The rows hold 6 crystals of space group R32 that contain antimony. Their mean nearest-neighbour distance and formation energy are calculated values, obtained with PET-MAD-S 1.6 in UPET 0.3.1. The mean atomic mass was not computed. It is read off the chemical formula.

<table>
<tr><th>crystal</th><th>mean atomic mass (u)</th><th>mean nearest-neighbour distance (Å)</th><th>formation energy (eV/atom)</th></tr>
<tr><td>Li5Sb</td><td>26.1</td><td>2.8222</td><td>-0.373</td></tr>
<tr><td>BaSr2Pt3Sb3</td><td>140.3</td><td>2.9148</td><td>-1.081</td></tr>
<tr><td>Hf3W3Sb2</td><td>166.3</td><td>2.7183</td><td>-0.020</td></tr>
<tr><td>Ti3W3Sb2</td><td>117.3</td><td>2.6270</td><td>-0.176</td></tr>
<tr><td>Zr3W3Sb2</td><td>133.6</td><td>2.7340</td><td>-0.034</td></tr>
<tr><td>Ba2SrPt3Sb3</td><td>145.9</td><td>2.9299</td><td>-1.088</td></tr>
</table>

The mean nearest-neighbour distance ranges from 2.6270 Å for Ti3W3Sb2 to 2.9299 Å for Ba2SrPt3Sb3. Crystals with a larger mean nearest-neighbour distance tend to have a lower formation energy. Exceptions exist. Take Hf3W3Sb2: its mean nearest-neighbour distance, 2.7183 Å, is larger than that of Ti3W3Sb2, 2.6270 Å. Yet its formation energy, -0.020 eV/atom, is higher than that of Ti3W3Sb2, -0.176 eV/atom.